## Poisson's ratio, shear modulus, elastic constant C44 and longitudinal speed of sound of crystals that contain germanium

The following table contains calculated Poisson's ratio, shear modulus, elastic constant C44 and longitudinal speed of sound for 13 crystals that contain germanium. All calculations used PET-MAD-S 1.6 and were run in UPET.

```
crystal	Poisson's ratio	shear modulus (GPa)	C44 (GPa)	longitudinal speed of sound (km/s)
GeSiC2 (I-42d)	0.17	165.01	213.3	9.42
Mo2Si3Ge (P4mm)	0.14	170.88	184.4	7.63
WGe2 (I4/mmm)	0.18	138.12	137.8	5.42
Ge2SnN4 (I-42d)	0.29	82.73	128.8	6.78
MgGeN2 (P3m1)	0.25	83.70	66.2	7.57
Pd6SiGe2 (P-6)	0.39	36.23	65.8	4.50
TiMoGe2 (P4mm)	0.25	86.15	61.3	5.79
SrPd2GeAs (I4mm)	0.32	33.17	40.2	4.08
Al4GeSb2Se (I-42m)	0.26	30.89	40.1	4.95
SiGe5 (P-3m1)	0.25	39.78	35.6	4.99
Ge7Te6Se (R3)	0.19	23.19	32.1	3.23
Ge2SeS (P4/mmm)	0.25	35.31	20.6	4.57
AuGe2 (fluorite)	0.42	15.63	11.7	3.58
```

There is a broad tendency for the elastic constant C44 to increase with the shear modulus: entries with a higher shear modulus mostly show a higher elastic constant C44. TiMoGe2 and Ge2SnN4 provide a counterexample. The shear modulus of TiMoGe2 is higher (86.15 GPa against 82.73 GPa), but the elastic constant C44 of TiMoGe2 is lower (61.3 GPa against 128.8 GPa). The values of elastic constant C44 span the interval between 11.7 GPa, for AuGe2, and 213.3 GPa, for GeSiC2.